This table covers 9 point defects in crystals that contain sulfur. Listed are maximum gap near the Fermi level and maximum shift of a host atom, calculated at the PBEsol level with GPAW 26.7.0.

| crystal | crystal structure | defect | max. gap near the Fermi level (eV) | max. shift of a host atom (Å) |
|---|---|---|---|---|
| Zn3Se2S | P3m1 | S-on-Se antisite (site 1 of 2), cell of 24 atoms | 1.4 | 0.1 |
| ZnCdSeS | R3m | Zn-on-Cd antisite, cell of 28 atoms | 1.1 | 0.2 |
| Ga8Se7S | – | Ga-on-Se antisite (site 3 of 3), sheet, cell of 32 atoms | 0.5 | 0.3 |
| HfSeS | – | Hf vacancy, sheet, cell of 35 atoms | 0.8 | 0.3 |
| Ge2SeS | – | Se-on-Ge antisite (next to 2 S and 1 Se), sheet, cell of 32 atoms | 0.4 | 0.5 |
| GaCuSeS | I2_12_12_1 | Se interstitial, cell of 33 atoms | 0.5 | 1.0 |
| Na2S | antifluorite | S interstitial, cell of 49 atoms | 2.0 | 1.0 |
| Rb2Li2SeS | P2_1/m | Se interstitial, cell of 25 atoms | 2.6 | 1.2 |
| SnSeS | C2 | Sn vacancy (next to 2 S and 4 Se), cell of 23 atoms | 0.4 | 1.5 |

The Sn vacancy in SnSeS has the largest maximum shift of a host atom, 1.5 Å, and the S-on-Se antisite in Zn3Se2S the smallest, 0.1 Å. The data show no consistent pattern between maximum shift of a host atom and maximum gap near the Fermi level.